The table lists the maximum gap near the Fermi level, change in volume per atom and distance to the site's neighbours of 17 point defects in crystals that contain selenium, calculated with r2SCAN+D3(BJ) in the unnamed code.

```
crystal      crystal structure                      defect  max. gap near the Fermi level (eV)  change in volume (%)  mean distance to neighbours (Å)
MoSe2                 P6_3/mmc  Hf-doped, cell of 24 atoms                                 0.6                   1.8                            2.602
BiSb3Te5Se                 R3m   I-doped, cell of 40 atoms                                 0.2                   1.5                            3.220
Zr2Hf3Se10               P-3m1  Te-doped, cell of 45 atoms                                 0.4                   0.9                            2.873
Bi2Se3                    R-3m  Te-doped, cell of 35 atoms                                 0.7                   0.9                            3.169
SiSe2                     Ibam  In-doped, cell of 48 atoms                                 2.1                   0.8                            2.578
Sn2SeS3                   R-3m  Br-doped, cell of 24 atoms                                 1.1                   0.4                            2.871
WSeS                     P-6m2  As-doped, cell of 24 atoms                                 0.7                  -0.2                            2.531
GaInTeSe                   R3m                      25% Si                                 0.5                  -0.6                            2.646
Sb2Te2Se                  R-3m  As-doped, cell of 65 atoms                                 0.2                  -0.7                            2.922
W2Se3S                    P3m1   V-doped, cell of 24 atoms                                 0.8                  -0.8                            2.425
In8TeSe6S                  R3m  As-doped, cell of 32 atoms                                 0.5                  -0.8                            2.580
Mo3TeSeS4                   Cm   P-doped, cell of 45 atoms                                 0.8                  -0.9                            2.405
W2Mo3Se7S3                  Cm   P-doped, cell of 30 atoms                                 0.8                  -1.0                            2.411
GaIn3Te2Se2               P3m1                    8.33% Si                                 0.4                  -1.1                            2.563
InSe                  P6_3/mmc  Ga-doped, cell of 32 atoms                                 0.9                  -1.1                            2.524
ZrHf3Se3S5                  Cm  Sc-doped, cell of 24 atoms                                 0.6                  -1.2                            2.607
In2Ag2Se3S                  C2   O-doped, cell of 32 atoms                                 0.5                  -3.1                            2.222
```

The change in volume per atom was largest for Hf-doped MoSe2, with 1.8 %, and smallest for O-doped In2Ag2Se3S, with -3.1 %. Where the distance to the site's neighbours was larger, the change in volume per atom was usually larger too. Sc-doped ZrHf3Se3S5 and V-doped W2Se3S went against this tendency. Sc-doped ZrHf3Se3S5 had the larger distance to the site's neighbours (2.607 Å against 2.425 Å), yet its change in volume per atom (-1.2 %) was smaller than that of V-doped W2Se3S (-0.8 %).